## Maximum atomic spin moment and density of states near the Fermi level in a set of crystals of four elements

For 9 crystals of four elements, the maximum atomic spin moment and density of states near the Fermi level given below were calculated with LDA using FLEUR. The mean atomic mass is not a result of the calculations. It follows from the formula.

```
crystal             max. spin moment of an atom (μB)  mean atomic mass (u)  DOS within 0.2 eV of the Fermi level (states/eV per atom)
TaNbCrC3 (P3m1)                                 1.20                 60.31                                                        0.6
Mn6ZnGeC2 (P4/mmm)                              1.43                 49.17                                                        0.8
TaMnAlRu (F-43m)                                0.66                 90.98                                                        0.9
MnFeNi4Pt2 (Pmmm)                               3.09                 91.96                                                        1.0
Mn2CrGaN (P4/mmm)                               0.95                 49.12                                                        1.0
ScMn2CrN (P4/mmm)                               0.96                 44.17                                                        1.1
CrFeNi4Pt2 (Pmmm)                               2.84                 91.60                                                        1.1
FeCoNi4Pt2 (Pmmm)                               2.73                 92.46                                                        1.3
MnCoNi3Pt3 (P-4m2)                              2.73                109.40                                                        1.5
```

Comparing any two crystals, the one with the higher mean atomic mass usually has the larger maximum atomic spin moment too. The tendency does not hold for TaMnAlRu and Mn6ZnGeC2. Although TaMnAlRu has the higher mean atomic mass, 90.98 u compared with 49.17 u, its maximum atomic spin moment of 0.66 μB is smaller than the 1.43 μB of Mn6ZnGeC2. Averaged over the 4 crystals that contain platinum, the maximum atomic spin moment is 2.85 μB. For the remaining crystals the mean is 1.04 μB. The mean atomic mass hardly separates TaMnAlRu from CrFeNi4Pt2 (90.98 u and 91.60 u), while the maximum atomic spin moment does: 0.66 μB for TaMnAlRu, 2.84 μB for CrFeNi4Pt2. MnFeNi4Pt2 has the largest maximum atomic spin moment in the table, 3.09 μB, and TaMnAlRu the smallest, 0.66 μB.